For 11 crystals of four elements, the effective hole mass, band gap and effective electron mass were computed at the mBJ level in VASP and are listed here. We did not relax the structures again. They had been relaxed earlier with PBEsol.

\begin{tabular}{lrrrr}
\hline
crystal & structure & hole mass (mₑ) & band gap (eV) & electron mass (mₑ) \\
\hline
MgZn2TeSe2 & P3m1 & 0.380 & 2.092 & 0.2 \\
Mg8TeSe4S3 & R-3m & 0.463 & 2.284 & 0.3 \\
SrZrAl2O6 & P4/mmm & 0.942 & 2.543 & 0.8 \\
Na2WSnO6 & R-3 & 3.175 & 3.730 & 0.6 \\
Mg2Zn3SeS4 & R3m & 0.568 & 3.298 & 0.3 \\
AlGaInSb3 & P3m1 & 0.131 & 0.511 & 0.1 \\
CdCo2SnO6 & R3 & 3.123 & 2.884 & 1.7 \\
Mg2CdC3N6 & C2/m & 1.199 & 4.343 & 1.1 \\
ZnCdC2O6 & R-3 & 1.984 & 5.840 & 0.8 \\
Hf2TiSiO8 & I-4m2 & 6.668 & 4.828 & 2.2 \\
ScInBi2O6 & R-3 & 2.540 & 3.659 & 0.6 \\
\hline
\end{tabular}

The band gap ranged from 0.511 eV for AlGaInSb3 to 5.840 eV for ZnCdC2O6. As a tendency, a larger band gap went with a larger effective hole mass in this table. Comparing Mg2CdC3N6 with CdCo2SnO6 gave an exception. Mg2CdC3N6 had a larger band gap, 4.343 eV against 2.884 eV, and still an effective hole mass that was smaller, 1.199 mₑ against 3.123 mₑ. We split the table into the 3 crystals that contain cadmium and the rest. Their mean band gaps were 4.356 eV and 2.868 eV.